**Table of calculated maximum shift of a host atom, maximum gap near the Fermi level and outward shift of the neighbours for point defects in crystals that contain aluminium**

The table below lists the maximum shift of a host atom, maximum gap near the Fermi level and outward shift of the neighbours of 9 point defects in crystals that contain aluminium, calculated with PBE in VASP 6.6.1.

\begin{tabular}{lrrrrr}
\hline
crystal & crystal structure & defect & max. shift of a host atom (Å) & max. gap near the Fermi level (eV) & mean outward shift of neighbours (Å) \\
\hline
TaAlPb2O6 & P4/mmm & Ta-on-Pb antisite, cell of 30 atoms & 0.45 & 2.10 & -0.027 \\
Al5GaAs4P2 & Cm & As-on-P antisite, cell of 36 atoms & 0.07 & 1.43 & 0.066 \\
Al2AsP & R3m & Al vacancy (next to 1 As and 3 P), cell of 51 atoms & 0.41 & 1.35 & -0.125 \\
Al3Ga3AsP5 & Cm & Al vacancy (next to 1 As and 3 P), cell of 23 atoms & 0.26 & 1.21 & -0.039 \\
ScAlN2 & C2/m & Sc vacancy, +1\% biaxial strain in the (11-20) plane, cell of 35 atoms & 0.12 & 1.12 & 0.096 \\
Al3Ga2InN6 & P3m1 & N vacancy (site 4 of 6), cell of 35 atoms & 0.19 & 0.97 & -0.081 \\
Al2CdTe4 & I-4 & Te-on-Al antisite (site 1 of 2), cell of 35 atoms & 0.43 & 0.54 & 0.374 \\
AlGa2As3 & Cm & Ga vacancy (site 1 of 2), −1.6\% biaxial strain in the (10-10) plane, cell of 23 atoms & 0.30 & 0.52 & -0.202 \\
Al5GaAsP5 & Pmm2 & P-on-Al antisite (next to 1 As and 3 P), cell of 24 atoms & 0.06 & 0.52 & 0.029 \\
\hline
\end{tabular}

- The outward shift of the neighbours ranges from -0.202 Å for the Ga vacancy in AlGa2As3 to 0.374 Å for the Te-on-Al antisite in Al2CdTe4.
- Sorting the crystals by maximum shift of a host atom does not bring out any consistent trend in the outward shift of the neighbours.
- The 5 crystals that contain arsenic have a mean outward shift of the neighbours of -0.054 Å, compared with 0.090 Å for the remaining ones.